## Crystals that contain lead: maximum zone-centre phonon frequency without LO shift and Debye temperature

Here you will find calculated values of the maximum zone-centre phonon frequency without LO shift and Debye temperature for 7 crystals that contain lead. The calculations were done with vdW-DF-C09 in SIESTA.

<table>
<tr><th>crystal</th><th>max. phonon at Γ, no LO shift (cm⁻¹)</th><th>elastic Debye temperature (K)</th></tr>
<tr><td>Ag2PbS2 (P-3m1)</td><td>259</td><td>200.0</td></tr>
<tr><td>TaPb2BiO6 (Pmna)</td><td>744</td><td>288.0</td></tr>
<tr><td>Sr2PbO4 (I4/mmm)</td><td>652</td><td>378.2</td></tr>
<tr><td>HfTiPb2O6 (P4/mmm)</td><td>806</td><td>455.1</td></tr>
<tr><td>CdPbSeS (R3m)</td><td>209</td><td>210.2</td></tr>
<tr><td>Ba3Al2Pb2 (Immm)</td><td>373</td><td>180.6</td></tr>
<tr><td>GePb3C2 (Imm2)</td><td>467</td><td>209.2</td></tr>
</table>

Crystals with a higher Debye temperature mostly have a higher maximum zone-centre phonon frequency without LO shift as well, though not in every case. Not every pair follows the trend. CdPbSeS, whose Debye temperature is higher than that of Ba3Al2Pb2 (210.2 K versus 180.6 K), has a maximum zone-centre phonon frequency without LO shift of 209 cm⁻¹, which is lower than the 373 cm⁻¹ found for Ba3Al2Pb2.